Crystals that contain arsenic: density, formation energy and band gap

Calculations with r2SCAN in GPAW 26.7.0 were carried out for 7 crystals that contain arsenic, and the resulting density, formation energy and band gap are tabulated below. It cannot be concluded from these calculations that all of the crystals can be made. Several exist only on paper.

```
crystal             density (g/cm³)  formation energy (eV/atom)  band gap (eV)
WAs (I4_1md)                  13.22                       0.133            0.0
Hg2GeSnAs2P2 (C2)              6.55                      -0.021            0.0
In6SbAs5 (P3m1)                5.57                      -0.357            0.0
Ga2In2Sb3As (Pm)               5.57                      -0.271            0.0
LiAsSe2 (P4/mmm)               5.06                      -0.499            0.0
AlGa2SbAs2 (I-4m2)             4.90                      -0.415            0.8
CsAsI4 (Cmmm)                  3.92                      -0.773            1.2
```

The highest density in the table is found for WAs (13.22 g/cm³), the lowest for CsAsI4 (3.92 g/cm³). Crystals with a higher formation energy tend to have a higher density as well. This does not hold for AlGa2SbAs2 and LiAsSe2. The formation energy of AlGa2SbAs2 is higher, -0.415 eV/atom against -0.499 eV/atom, while its density is lower, 4.90 g/cm³ against 5.06 g/cm³.